For 18 crystals that contain tantalum, the table gives the density, formation energy and mean nearest-neighbour distance as calculated with MACE-MPA-0 in MACE 0.3.16. Mean atomic masses are obtained from the formulas alone and are not results of the calculations.

| crystal | density (g/cm³) | formation energy (eV/atom) | mean nearest-neighbour distance (Å) | mean atomic mass (u) |
|---|---|---|---|---|
| TaBiP4O10 (Pc) | 4.5 | -1.88 | 1.673 | 42.1 |
| Ta3NbGa4O16 (C2) | 7.3 | -2.55 | 1.950 | 48.8 |
| LaHf2TaO8 (I-4) | 8.9 | -3.47 | 2.022 | 67.1 |
| KLiTa2O6 (Pmm2) | 6.4 | -2.81 | 2.036 | 50.4 |
| TaV4C5 (I4/mmm) | 7.8 | -0.46 | 2.049 | 44.5 |
| TaWC2 (C2/m) | 14.8 | -0.23 | 2.168 | 97.2 |
| KLaTa2O6 (Fm-3m) | 8.0 | -2.91 | 2.188 | 63.6 |
| TiTa2C3 (P-3m1) | 11.4 | -0.77 | 2.206 | 74.3 |
| Ta2MoN3 (R32) | 13.0 | -0.84 | 2.211 | 83.3 |
| HfTa5N6 (P-6m2) | 14.9 | -1.22 | 2.214 | 97.3 |
| Ba2YTaO6 (Fm-3m) | 6.8 | -3.31 | 2.240 | 64.1 |
| ZrTaN2 (P4/mmm) | 10.8 | -1.31 | 2.259 | 75.0 |
| TiTaAlC (P-3m1) | 7.9 | -0.67 | 2.318 | 67.0 |
| HfTa3Se7O (Pmm2) | 7.6 | -0.95 | 2.427 | 107.5 |
| TiTaNi4 (F-43m) | 10.0 | -0.29 | 2.520 | 77.3 |
| Ta3Nb5 (Pmmm) | 11.4 | 0.00 | 2.833 | 125.9 |
| Ta8Pd (I4/mmm) | 15.9 | -0.08 | 2.854 | 172.7 |
| Ta7W (Im-3m) | 16.8 | -0.02 | 2.855 | 181.3 |

- Among these crystals, Ta7W has the highest density, at 16.8 g/cm³, and TaBiP4O10 the lowest density, at 4.5 g/cm³.
- In general, the mean atomic mass is higher for crystals whose density is higher.
- TiTa2C3 runs against this tendency: its density is higher than that of HfTa3Se7O (11.4 g/cm³ vs. 7.6 g/cm³), but its mean atomic mass is lower (74.3 u vs. 107.5 u).
- HfTa3Se7O is less dense than TiTa2C3 despite its heavier atoms because they take up more room, 23.475 Å³ per atom against 10.822 Å³.
- Averaged over the 7 crystals that contain oxygen, the density is 7.1 g/cm³. The remaining crystals average 12.2 g/cm³.